### Net spin moments per atom of crystals of four elements

Calculations with LDA in Quantum ESPRESSO gave the net spin moments per atom of the 11 crystals of four elements listed here. The crystal structures had been relaxed beforehand with PBEsol. The mean atomic mass came from the formula alone and needed no calculation.

| crystal | net moment per atom (μB) | mean atomic mass (u) |
|---|---|---|
| Ba3Sr3Mn2N6 (P-6) | 0.14 | 62.05 |
| ZrTiMo2N4 (P3m1) | 0.00 | 48.38 |
| Ba2NiWO6 (Fm-3m) | 0.20 | 61.32 |
| TiV3Pd4Si4 (Pm) | 0.00 | 61.56 |
| La2MnFeSi2 (P-4m2) | 0.26 | 74.13 |
| RbVCuN2 (P-4m2) | 0.00 | 45.59 |
| Cs2NaFeF6 (Fm-3m) | 0.50 | 45.86 |
| TiVCo4Sn2 (P4/mmm) | 0.51 | 71.50 |
| CdCuGeO4 (Pmc2_1) | 0.14 | 44.65 |
| KCr2TlF6 (Fm-3m) | 0.80 | 46.15 |
| MnAl4FeMo6 (I4mm) | 0.05 | 66.20 |

Averaged over the 3 crystals that contain nitrogen, the net spin moment per atom was 0.05 μB, and over the rest 0.31 μB. The net spin moment per atom of a crystal here gave no useful indication of its mean atomic mass.